**Minimum direct gap and ionisation energy of films with (110) faces that contain oxygen**

The table below gives the minimum direct gap and ionisation energy of 7 films with (110) faces that contain oxygen. I calculated all values with LDA in GPAW 26.7.0.

```
crystal,crystal structure,film,minimum direct gap (eV),ionisation energy (eV)
ZrHfO4(110),I4_1/a,5.3 Å,2.8,5.394
Si4SeO7(110),–,"12 Å, Se at the surface",2.5,6.758
SiO2(110),P4_12_12,10.5 Å,2.8,6.721
CaO(110),rock salt,13.3 Å,2.4,3.938
Si4SO7(110),–,"12 Å, S at the surface",3.0,7.223
Si2N2O(110),Cmc2_1,9.3 Å,3.9,6.935
SrO(110),rock salt,3.6 Å,1.9,3.499
```

Where one crystal has a larger minimum direct gap than another, its ionisation energy is in most cases higher too. The tendency does not hold for ZrHfO4(110) and Si4SeO7(110). The minimum direct gap is 2.8 eV for ZrHfO4(110) and 2.5 eV for Si4SeO7(110), so it is larger for ZrHfO4(110), whereas the ionisation energy of ZrHfO4(110) (5.394 eV) is lower than that of Si4SeO7(110) (6.758 eV). The mean ionisation energy is 6.909 eV for the 4 crystals that contain silicon and 4.277 eV for the others.